Listed here are 12 crystals of space group P-62m together with their density of states near the Fermi level, density and lattice parameter a, which were obtained from OFR2 calculations in VASP. No calculation is involved in the mean atomic mass, which follows from the composition given by the formula.

```
crystal      DOS within 0.2 eV of the Fermi level (states/eV per atom)  density (g/cm³)  mean atomic mass (u)  a (Å)
Sc2Si                                                              1.2            3.278                 39.33  7.308
ScTi5                                                              1.0            4.382                 47.38  5.169
Ti2Si                                                              0.6            4.432                 41.27  6.835
Zr2Si                                                              0.7            5.975                 70.18  7.340
Zr3Ti3SiGe2                                                        0.6            6.170                 65.62  7.009
Zr3Al3PdRh2                                                        0.5            7.214                 74.10  7.179
Mo2Si                                                              0.6            8.448                 73.33  6.884
Zr3Al3PdIr2                                                        0.4            9.091                 93.94  7.186
Ti3Ta3SiGe2                                                        0.8           10.011                 95.53  6.790
ScHf5                                                              0.7           11.811                156.23  5.516
Pd5Mo                                                              1.0           11.910                104.68  4.772
ScTa5                                                              1.2           13.963                158.28  5.147
```

The lowest density is found for Sc2Si (3.278 g/cm³), the highest density for ScTa5 (13.963 g/cm³). Crystals with a higher mean atomic mass tend to have a higher density as well. Compared with Ti2Si, ScTi5 has a higher mean atomic mass (47.38 u vs. 41.27 u) and still a lower density (4.382 g/cm³ vs. 4.432 g/cm³), contrary to the trend. Density is the mean atomic mass divided by the volume per atom. With the mass in u and the volume in Å³, multiplying by 1.6605 gives the density in g/cm³. Averaged over the 6 entries that contain silicon, the density is 6.386 g/cm³, whereas the remaining crystals average 9.729 g/cm³.